### Crystals that contain chlorine, computed band gaps

The table lists the band gaps of 10 crystals that contain chlorine, calculated with PBEsol+SOC in GPAW. Geometries come from an earlier relaxation with PBEsol. Mean atomic mass: from the formula, not computed.

| crystal | mean atomic mass (u) | band gap (eV) |
|---|---|---|
| Rb2PdCl6 (Fm-3m) | 54.45 | 1.18 |
| CaCl2 (Pnnm) | 36.99 | 5.26 |
| SrLi4Se2Cl2 (P4/mmm) | 38.25 | 2.83 |
| CsRbPdCl6 (F-43m) | 59.72 | 1.29 |
| Ca2BrCl3 (Pm) | 44.40 | 4.76 |
| Cs2PdCl6 (Fm-3m) | 64.99 | 1.38 |
| Cs2SnI4BrCl (I4mm) | 111.94 | 0.25 |
| CaBrCl (P2/m) | 51.81 | 4.68 |
| Ca2Br3Cl (Pm) | 59.22 | 4.39 |
| Cs2SnI4Cl2 (I4/mmm) | 107.00 | 0.36 |

The largest band gap belongs to CaCl2, at 5.26 eV. The smallest band gap belongs to Cs2SnI4BrCl, at 0.25 eV. In most cases, the band gap is smaller where the mean atomic mass is higher. Cs2PdCl6 has a higher mean atomic mass than Rb2PdCl6 (64.99 u against 54.45 u). Its band gap is nevertheless larger: 1.38 eV against 1.18 eV. CaBrCl and SrLi4Se2Cl2 also go against the tendency. The mean atomic mass of CaBrCl is higher (51.81 u vs. 38.25 u), but its band gap (4.68 eV) is larger than that of SrLi4Se2Cl2 (2.83 eV). For CsRbPdCl6 and Ca2Br3Cl the mean atomic mass agrees closely (59.72 u, 59.22 u), while the band gap differs clearly (1.29 eV, 4.39 eV). Mean band gap: 4.77 eV for the 4 crystals that contain calcium, 1.22 eV for the rest.